### Values of c-axis product of resistivity and mean free path, formation energy and c-axis Drude plasma energy in crystals of three elements

The table below lists the c-axis product of resistivity and mean free path, formation energy and c-axis Drude plasma energy of 6 crystals of three elements, all calculated with r2SCAN in the unnamed code.

```
crystal,structure,c-axis product of resistivity and mean free path (×10⁻¹⁶ Ω m²),formation energy (eV/atom),c-axis Drude plasma energy (eV)
SrIrAs,P6_3/mmc,60.312,-0.81,1.81
YTiSn,P4/nmm,37.464,-0.62,1.87
TiAl2Cu,P3m1,19.061,-0.06,2.87
TiMoGe,I4/mmm,12.488,-0.46,4.27
YNi2Si2,I4/mmm,8.422,-0.88,5.91
VWC2,P-3m1,7.995,-0.15,4.96
```

Knowing the c-axis product of resistivity and mean free path of a crystal in this set says little about its formation energy. Of all the entries, TiAl2Cu reaches the highest formation energy (−0.06 eV/atom), while YNi2Si2 has the lowest formation energy (−0.88 eV/atom).